We ran BLYP calculations in VASP for 10 crystals that contain nitrogen. The table shows the resulting formation energy, density of states near the Fermi level and mean nearest-neighbour distance. Note on the mass column: these values come from the formulas, not from the calculations.

| crystal | structure | formation energy (eV/atom) | DOS within 0.2 eV of the Fermi level (states/eV per atom) | mean atomic mass (u) | mean nearest-neighbour distance (Å) |
|---|---|---|---|---|---|
| Hf2AlN | R-3m | -0.996 | 0.362 | 99.49 | 2.449 |
| Hf2CN | R3m | -1.135 | 0.353 | 95.75 | 2.160 |
| ZrHf3N4 | Pmmm | -1.686 | 0.328 | 85.34 | 2.284 |
| Hf3TiN4 | Pmmm | -1.672 | 0.379 | 79.92 | 2.251 |
| ZrHfCN | P4/mmm | -1.410 | 0.251 | 73.93 | 2.335 |
| Nb2AlN | R-3m | -0.576 | 0.721 | 56.70 | 2.398 |
| NbN | WC type | -1.000 | 0.119 | 53.46 | 2.276 |
| NiSnN2 | P3m1 | 0.528 | 0.646 | 51.35 | 2.055 |
| V4N | Pm-3m | -0.423 | 1.396 | 43.55 | 2.152 |
| Ti2CN | R3m | -1.005 | 0.473 | 30.44 | 2.025 |

Hf2AlN has the largest mean nearest-neighbour distance here (2.449 Å). Ti2CN has the smallest (2.025 Å). A higher mean atomic mass mostly goes with a larger mean nearest-neighbour distance here. Hf2CN breaks the pattern when set beside Nb2AlN. Its mean atomic mass is higher (95.75 u against 56.70 u). Its mean nearest-neighbour distance, however, is smaller (2.160 Å against 2.398 Å).